Calculated density of states near the Fermi level, mean nearest-neighbour distance and Fermi velocity across crystals that contain tantalum

The table lists the density of states near the Fermi level, mean nearest-neighbour distance and Fermi velocity of 7 crystals that contain tantalum, which we calculate with LDA in GPAW 26.7.0. The mean atomic mass does not come from the calculations but follows from the formula.

| crystal | DOS within 0.2 eV of the Fermi level (states/eV per atom) | mean nearest-neighbour distance (Å) | mean atomic mass (u) | mean Fermi velocity (×10⁵ m/s) |
|---|---|---|---|---|
| ZrTa2 (I4/mmm) | 1.32 | 2.818 | 151.0 | 3.639 |
| TaCoIrRu (Pmmm) | 0.85 | 2.645 | 133.3 | 4.010 |
| TaGe (I4_1md) | 0.85 | 2.580 | 126.8 | 2.417 |
| TaTeS (R3m) | 0.72 | 2.548 | 113.5 | 3.958 |
| TiTaCuRu (P4mm) | 0.57 | 2.603 | 98.4 | 3.024 |
| ZrTaCN (P4/mmm) | 0.32 | 2.225 | 74.5 | 8.952 |
| TaCrC2 (R-3m) | 0.73 | 2.090 | 64.2 | 2.239 |

Where the mean atomic mass is higher, the mean nearest-neighbour distance is usually larger too. One exception involves TaGe and TiTaCuRu. The mean atomic mass of TaGe is higher (126.8 u against 98.4 u), but its mean nearest-neighbour distance is smaller (2.580 Å against 2.603 Å). ZrTa2 shows the largest mean nearest-neighbour distance in the table (2.818 Å), while TaCrC2 shows the smallest (2.090 Å).